# Table of maximum zone-centre phonon frequency without LO shift and Drude plasma energy: crystals that contain aluminium

For 16 crystals that contain aluminium, unnamed-code calculations at the PBEsol level give the maximum zone-centre phonon frequency without LO shift and Drude plasma energy shown below.

```
crystal     structure  max. phonon at Γ, no LO shift (cm⁻¹)  Drude plasma energy (eV)
TaAlC2           R-3m                                744.97                      4.96
Al3CuAg          P3m1                                336.02                      6.01
Sc2AlSi2         Immm                                432.52                      4.22
Al2CoRu        P4/mmm                                386.32                      5.17
ZrAlCd2       Heusler                                184.39                      5.36
ScHfAl         P4/nmm                                274.18                      2.80
TiAlNiRh         P4mm                                362.78                      4.30
TiAlPt2          P4mm                                312.99                      3.29
Al3NiCuRu        Amm2                                388.54                      4.40
TiAl3          I4/mmm                                350.21                      4.25
ScAl3      Cu3Au type                                337.33                      5.75
Ti3Al      Cu3Au type                                300.58                      3.26
AlAu2          I4/mmm                                198.45                      7.37
SrAlGe          P-6m2                                356.02                      4.09
Al4Pt          I4/mmm                                329.39                      7.40
TaAl2Ru3       P4/mmm                                377.40                      4.90
```

Of all entries, Al4Pt has the highest Drude plasma energy (7.40 eV) and ScHfAl the lowest (2.80 eV). The Drude plasma energy does not follow the maximum zone-centre phonon frequency without LO shift in any clear way.